## Crystals of space group R3m that contain carbon, Poisson's ratio and elastic constant C11 from calculation

For 9 crystals of space group R3m that contain carbon, the Poisson's ratio and elastic constant C11 given below were calculated with PET-MAD-S 1.6 using UPET 0.3.1.

```
crystal     Poisson's ratio  C11 (GPa)
ZrNb3WC5               0.26        486
VWCN                   0.31        432
TaWCN                  0.35        417
VSiC2                  0.30        384
TaSiC2                 0.28        371
NbSiC2                 0.29        348
TaMoC2                 0.42        295
Ge4Sn7C3               0.28        112
Si3Ge4Sn2C             0.31        103
```

Of the crystals listed, ZrNb3WC5 has the highest elastic constant C11 (486 GPa) and Si3Ge4Sn2C the lowest elastic constant C11 (103 GPa). Across the table, Poisson's ratio does not follow elastic constant C11 in any evident way. The elastic constant C11 averages 445 GPa among the 3 crystals that contain tungsten and 269 GPa among the rest.